We calculated the birefringence, static permittivity and formation energy of 13 crystals that contain oxygen with PBEsol in VASP 6.6.1 and give the results in the table.

| crystal | structure | birefringence, extraordinary less ordinary index | static relative permittivity | formation energy (eV/atom) |
|---|---|---|---|---|
| KCNO | R3m | 0.232 | 4.1 | -1.017 |
| SiCO4 | F-43m | 0.000 | 5.0 | -1.773 |
| SnSiO4 | I-4 | 0.018 | 5.0 | -2.110 |
| LiSiBO4 | I-4 | 0.012 | 6.1 | -2.678 |
| MgZnAl4O8 | F-43m | 0.000 | 8.5 | -2.918 |
| Mg3ZnSi2O8 | P-3m1 | -0.031 | 9.5 | -2.638 |
| GaAsO3 | R3m | -0.064 | 10.1 | -1.537 |
| LuYV2O8 | I-4m2 | 0.203 | 11.7 | -3.096 |
| YScO3 | R32 | -0.069 | 18.8 | -3.614 |
| YGaO3 | R32 | -0.080 | 18.9 | -2.689 |
| CsKNb2O6 | R3m | -0.146 | 21.5 | -2.533 |
| HfSnO4 | R-3m | -0.053 | 25.9 | -2.576 |
| CaTiO3 | P4mm | -0.129 | 48.9 | -3.228 |

The static permittivity is highest for CaTiO3 (48.9) and lowest for KCNO (4.1). As a tendency, the crystals with the higher birefringences are those with the lower static permittivities, with some exceptions. One case against the tendency: LuYV2O8 has a birefringence of 0.203 and SiCO4 one of 0.000, but the static permittivity of LuYV2O8 (11.7) is higher than that of SiCO4 (5.0).